Point defects in crystals that contain gallium, with distance to the site's neighbours and change in volume per atom

We calculated the distance to the site's neighbours and change in volume per atom of 9 point defects in crystals that contain gallium with PBEsol, using GPAW 26.7.0. The table collects the results.

| crystal | crystal structure | defect | mean distance to neighbours (Å) | change in volume (%) |
|---|---|---|---|---|
| Ga2CS | Cm | Al-doped, +3.6% biaxial strain in the (10-10) plane, cell of 32 atoms | 2.037 | -0.2 |
| SrGa2Te4 | Cccm | 25% La | 3.331 | -1.1 |
| GaB2As3 | P3m1 | Zn-doped, cell of 48 atoms | 2.321 | 1.7 |
| Nb3Ga2 | P4/mbm | 25% Si | 2.616 | -1.3 |
| Al2Ga | CdI2 type | B-doped, cell of 27 atoms | 2.903 | -1.1 |
| GaInAs2 | R3m | 14.3% Zn, −1% biaxial strain in the (0001) plane | 2.421 | -1.0 |
| GaAlAs2 | I-4m2 | Ge-doped, cell of 32 atoms | 2.452 | 0.2 |
| SrGa2As2 | P2/m | 12.5% Zn | 2.469 | -0.4 |
| Al3Ga2Sb2As3 | R3m | Si-doped, cell of 30 atoms | 2.462 | 0.0 |

Crystals with a larger change in volume per atom mostly have a smaller distance to the site's neighbours. Al-doped Ga2CS and Ge-doped GaAlAs2 are one counterexample. The change in volume per atom of Ge-doped GaAlAs2 (0.2 %) is larger than that of Al-doped Ga2CS (-0.2 %), but the distance to the site's neighbours of Ge-doped GaAlAs2 (2.452 Å) is larger than that of Al-doped Ga2CS (2.037 Å). The change in volume per atom ranges from -1.3 % for Nb3Ga2 with 25% Si up to 1.7 % for Zn-doped GaB2As3. Averaged over the 5 crystals that contain arsenic, the change in volume per atom is 0.1 %. Over the remaining ones it is -0.9 %.